The table below gives the formation energy and minimum direct gap of 11 crystals of three elements. All values were obtained from r2SCAN calculations carried out in GPAW 26.7.0.

```
crystal	structure	formation energy (eV/atom)	minimum direct gap (eV)
AlInAs2	Pmn2_1	-0.5064	1.15
Ca2BrN	R-3m	-1.6709	2.79
Tl4PbTe3	I4/mcm	-0.3942	0.41
MgZnO2	Pna2_1	-2.2459	2.73
Tl2CdCl4	I4/mmm	-1.2444	3.53
Y2Ti2O7	Fd-3m	-3.6483	3.31
Sr3Te2Se	P-6m2	-2.0551	2.91
MgSiO3	R3c	-2.8026	6.61
SnPb2Se3	I4/mmm	-0.5798	0.15
AlAsO4	P3_121	-2.1201	5.05
Sc5InN6	P4/mmm	-1.7960	0.57
```

MgSiO3 shows the largest minimum direct gap (6.61 eV) and SnPb2Se3 the smallest (0.15 eV). In general, the minimum direct gap tends to be smaller where the formation energy is higher. The comparison of Tl2CdCl4 with MgZnO2 runs counter to this trend. Although Tl2CdCl4 has the higher formation energy of the two (-1.2444 eV/atom against -2.2459 eV/atom), its minimum direct gap is larger (3.53 eV against 2.73 eV). Crystals that contain oxygen, of which there are 4, show a mean minimum direct gap of 4.42 eV, against 1.64 eV for the rest of the table.